With DD-PBE0 in VASP, the minimum direct gaps were calculated for 9 crystals of four elements. The table collects the results. For the crystal structures, a prior relaxation with HSE06 was used. Mean atomic masses are derived from the formulas and do not come from the calculations. These results say nothing about whether each crystal can be made. A number of them exist only on paper.

| crystal | structure | minimum direct gap (eV) | mean atomic mass (u) |
|---|---|---|---|
| ZnAlNO | Pmc2_1 | 4.3 | 30.59 |
| Y3Sc2AlN6 | C2/m | 1.0 | 38.97 |
| Y3Sc2GaN6 | C2/m | 1.2 | 42.53 |
| ZrGe2SnO6 | P4/mmm | 2.6 | 45.12 |
| Y3Sc2InN6 | C2/m | 1.4 | 46.29 |
| Sr2ZrSnO6 | P4/mmm | 5.3 | 48.12 |
| AlHgNO | Pmma | 3.6 | 64.39 |
| ZrSnPb2O6 | P4/mmm | 3.5 | 72.03 |
| AlCdAgTe3 | Cm | 1.0 | 105.01 |

Sorting the entries by mean atomic mass does not put them in any recognisable order of minimum direct gap.